Table of lattice parameter c and mean nearest-neighbour distance: crystals of space group R3c that contain oxygen

This table holds calculated lattice parameter c and mean nearest-neighbour distance for 7 crystals of space group R3c that contain oxygen. The method is MACE-MPA-0+D3(BJ), and the program is MACE 0.3.16.

| crystal | c (Å) | mean nearest-neighbour distance (Å) |
|---|---|---|
| ScGaO3 | 13.81 | 1.9659 |
| ScAlO3 | 13.17 | 1.9153 |
| ScInO3 | 14.51 | 2.0823 |
| LuYO3 | 14.91 | 2.1872 |
| SrTiO3 | 13.57 | 2.0525 |
| AlGaO3 | 13.21 | 1.8847 |
| NbCuO3 | 14.31 | 1.9768 |

By and large, the crystals with the larger mean nearest-neighbour distance are also those with the larger lattice parameter c. ScAlO3 and AlGaO3 break the pattern. The mean nearest-neighbour distance of ScAlO3 is larger (1.9153 Å against 1.8847 Å), but its lattice parameter c is smaller (13.17 Å against 13.21 Å). Lattice parameter c rises at each step down the group: ScAlO3 13.17 Å, ScGaO3 13.81 Å, ScInO3 14.51 Å. Lattice parameter c ranges from 13.17 Å for ScAlO3 to 14.91 Å for LuYO3.